Collected here are the minimum direct gap and mean nearest-neighbour distance of 9 crystals that contain silicon, as obtained from LDA calculations in CP2K 2026.2.

```
crystal          minimum direct gap (eV)  mean nearest-neighbour distance (Å)
SiSn (P-6m2)                       0.325                                2.454
SiGe5 (P2_1)                       0.733                                2.422
Si4GeSn (I-4m2)                    0.272                                2.391
Si4Ge (R-3m)                       1.362                                2.338
MgSiP2 (I-42d)                     1.288                                2.308
ZrSiC2 (P3m1)                      0.640                                1.963
SiGe2C3 (P3m1)                     3.372                                1.905
Si5SnC6 (P31m)                     2.349                                1.889
ScTiInSiO7 (P1)                    3.435                                1.768
```

Where the minimum direct gap is larger, the mean nearest-neighbour distance is mostly smaller. Against this trend, Si4Ge has a larger minimum direct gap than ZrSiC2 (1.362 eV and 0.640 eV), but a mean nearest-neighbour distance that is larger, 2.338 Å as opposed to 1.963 Å. Of all the entries, SiSn reaches the largest mean nearest-neighbour distance and ScTiInSiO7 the smallest mean nearest-neighbour distance, at 2.454 Å and 1.768 Å respectively.